This table gathers calculated values of the change in volume per atom and maximum gap near the Fermi level for 9 point defects in crystals that contain selenium. All of them come from PBE+D3(BJ) calculations run in VASP 6.6.1.

```
crystal     crystal structure                                                                defect  change in volume (%)  max. gap near the Fermi level (eV)
Se5S                       C2                                             P-doped, cell of 36 atoms                  -2.0                                 0.5
Sb4Se3SI4                  Pm                                             P-doped, cell of 24 atoms                  -1.2                                 1.2
WMoSe4                   Pmma                                             S-doped, cell of 24 atoms                  -0.7                                 0.8
WMoTe2Se2                P3m1                                            Bi-doped, cell of 24 atoms                   0.0                                 0.3
Bi2Se3                   R-3m                      4.76% Cl, −1% biaxial strain in the (0001) plane                   0.5                                 0.3
MoSeS                   P-3m1                                            Br-doped, cell of 24 atoms                   0.9                                 0.5
GaIn3Se4                 P3m1                      6.25% Sb, −2% biaxial strain in the (0001) plane                   1.1                                 0.4
Mo2TeSe3                 P3m1                                            Al-doped, cell of 24 atoms                   1.2                                 0.5
MgAl2Se2S2               R-3m  Bi-doped, −2.4% biaxial strain in the (0001) plane, cell of 28 atoms                   2.7                                 1.4
```

A mean maximum gap near the Fermi level of 0.9 eV is found for the 4 crystals that contain sulfur, and one of 0.5 eV for the remaining crystals. The maximum gap near the Fermi level gives little indication of the change in volume per atom here, since the two do not follow each other in any clear way.